Maximum shift of a host atom and gap between filled and empty levels of point defects in crystals that contain aluminium

For 8 point defects in crystals that contain aluminium, the table gives the maximum shift of a host atom and gap between filled and empty levels as calculated with rVV10 in the unnamed code.

| crystal | crystal structure | defect | max. shift of a host atom (Å) | gap between filled and empty levels (eV) |
|---|---|---|---|---|
| Li3AlGa2Se3S3 | Cm | Al interstitial, cell of 37 atoms | 0.501 | 0.0 |
| AlB5N6 | Cm | N vacancy (site 6 of 6), cell of 35 atoms | 0.362 | 0.2 |
| Al4TeSeS2 | P3m1 | S vacancy (site 2 of 2), cell of 71 atoms | 0.154 | 0.4 |
| Al3Ga5Se4S4 | P3m1 | Al-on-Ga antisite (site 2 of 5), cell of 48 atoms | 0.078 | 0.8 |
| AlGe2SbTe5 | P3m1 | Te vacancy (next to 3 Ge and 3 Sb), cell of 35 atoms | 0.302 | 0.0 |
| Al2Se5 | C2/m | Se interstitial, cell of 36 atoms | 0.747 | 0.5 |
| AlGa2Te3 | C2/m | O interstitial, cell of 37 atoms | 0.499 | 0.9 |
| AlGa7Se5S3 | P3m1 | Se vacancy (site 1 of 5), cell of 47 atoms | 0.325 | 0.6 |

Between the gap between filled and empty levels and the maximum shift of a host atom there is no clear relation in this data. Averaged over the 4 crystals that contain sulfur, the maximum shift of a host atom is 0.265 Å. Averaged over the others, it is 0.477 Å.